**Outward shift of the neighbours and maximum shift of a host atom in a set of point defects in crystals that contain bismuth**

All values in the table are calculated results: the outward shift of the neighbours and maximum shift of a host atom of 13 point defects in crystals that contain bismuth, obtained with PET-MAD-S 1.6 in UPET.

| crystal | crystal structure | defect | mean outward shift of neighbours (Å) | max. shift of a host atom (Å) |
|---|---|---|---|---|
| Ga2InBi3 | P3m1 | Bi vacancy (next to 3 Ga and 1 In), cell of 23 atoms | -0.836 | 3.25 |
| Al2BiSb | P-4m2 | Bi vacancy, cell of 31 atoms | -0.525 | 0.80 |
| BiSbTe2Se | – | Sb vacancy (next to 6 Te), sheet, cell of 19 atoms | -0.455 | 2.46 |
| Ga2BiAs | R3m | Ga vacancy (next to 1 As and 3 Bi), cell of 27 atoms | -0.337 | 0.42 |
| Zr5Bi3As | P6_3/mcm | As vacancy, cell of 35 atoms | -0.129 | 0.23 |
| Bi5SbTe8Se | – | Bi-on-Te antisite (site 2 of 8), sheet, cell of 30 atoms | -0.110 | 0.17 |
| AgSnBi | R-3m | Ag-on-Sn antisite, cell of 24 atoms | -0.098 | 0.15 |
| Au2Bi | cubic Laves | Au vacancy, cell of 23 atoms | -0.091 | 0.12 |
| Nb6BiSb | Pm-3 | Sb vacancy, cell of 31 atoms | -0.046 | 0.05 |
| Li2ZrRh4Bi | R-3m | Li-on-Zr antisite, cell of 32 atoms | -0.006 | 0.07 |
| AlGa3Bi2As2 | P3m1 | Al-on-Ga antisite (site 2 of 3), cell of 32 atoms | -0.004 | 0.01 |
| LuPtBi | half-Heusler | Lu vacancy, cell of 23 atoms | 0.105 | 0.10 |
| Bi2Te3 | – | Te vacancy (3-fold site), sheet, cell of 34 atoms | 0.151 | 0.15 |

Crystals with a larger outward shift of the neighbours mostly have a smaller maximum shift of a host atom. The Te vacancy in Bi2Te3 and the Sb vacancy in Nb6BiSb depart from this pattern. The outward shift of the neighbours is larger for the Te vacancy in Bi2Te3 (0.151 Å) than for the Sb vacancy in Nb6BiSb (-0.046 Å), yet the maximum shift of a host atom of the Te vacancy in Bi2Te3, at 0.15 Å, is larger than the 0.05 Å found for the Sb vacancy in Nb6BiSb. The 3 crystals that contain gallium have a mean outward shift of the neighbours of -0.392 Å, compared with -0.120 Å for the others.